### Table of minimum optical phonon frequency and volume per atom: crystals that contain gallium

The table gives minimum optical phonon frequency and volume per atom for 7 crystals that contain gallium, calculated with MACE-MPA-0 in MACE 0.3.16.

| crystal | min. optical phonon at Γ (cm⁻¹) | volume per atom (Å³) |
|---|---|---|
| GaIn2Cu3O6 (C2/m) | 76.58 | 13.4 |
| NbGaSi2 (P2_1) | 48.93 | 15.1 |
| GaSbN2 (R3m) | 60.29 | 17.3 |
| AlGa7As5N3 (Cm) | 59.18 | 18.7 |
| Ga2SbP (R3m) | 56.68 | 25.3 |
| Al4GaSb2As3 (R3m) | 39.21 | 25.8 |
| Ga2BiSb (R3m) | 42.30 | 31.2 |

A larger volume per atom tends to go with a lower minimum optical phonon frequency, though not in every case. AlGa7As5N3 and NbGaSi2 are an exception. The volume per atom of AlGa7As5N3, 18.7 Å³, exceeds that of NbGaSi2, 15.1 Å³, yet the minimum optical phonon frequency of AlGa7As5N3 is higher: 59.18 cm⁻¹ against 48.93 cm⁻¹.

Of the crystals listed, GaIn2Cu3O6 has the highest minimum optical phonon frequency (76.58 cm⁻¹). The lowest belongs to Al4GaSb2As3 (39.21 cm⁻¹). Ga2SbP (25.3 Å³) and Al4GaSb2As3 (25.8 Å³) are close in volume per atom, yet their minimum optical phonon frequency values, 56.68 cm⁻¹ and 39.21 cm⁻¹, differ clearly. Among the crystals, the 4 that contain antimony average 49.62 cm⁻¹ in minimum optical phonon frequency. The others average 61.56 cm⁻¹.